### Calculated maximum zone-centre phonon frequency without LO shift and mean nearest-neighbour distance for crystals of two elements

I calculated the maximum zone-centre phonon frequency without LO shift and mean nearest-neighbour distance of 8 crystals of two elements with MEAM in LAMMPS, and the table below lists the results. The mean atomic mass is not a result of the calculations. It follows directly from the formula.

```
crystal,"max. phonon at Γ, no LO shift (cm⁻¹)",mean nearest-neighbour distance (Å),mean atomic mass (u)
FePd3 (I4/mmm),194.8,2.7052,93.78
TiNi (P4/mmm),234.4,2.5975,53.28
Ni2Pd (Immm),241.8,2.5694,74.60
Ni4Pt3 (C2/m),244.9,2.5499,117.14
AlFe (CsCl type),235.4,2.5281,41.41
NiCu4 (C2/m),248.9,2.5272,62.58
Co4Pd (Cmcm),326.4,2.4773,68.43
FeCo4 (Immm),277.1,2.4676,58.32
```

FePd3 has the largest mean nearest-neighbour distance in the table, 2.7052 Å, and FeCo4 the smallest, 2.4676 Å. On the whole, the maximum zone-centre phonon frequency without LO shift is lower where the mean nearest-neighbour distance is larger. Ni2Pd does not fit this: its mean nearest-neighbour distance is larger than that of AlFe (2.5694 Å against 2.5281 Å), yet its maximum zone-centre phonon frequency without LO shift is higher (241.8 cm⁻¹ against 235.4 cm⁻¹).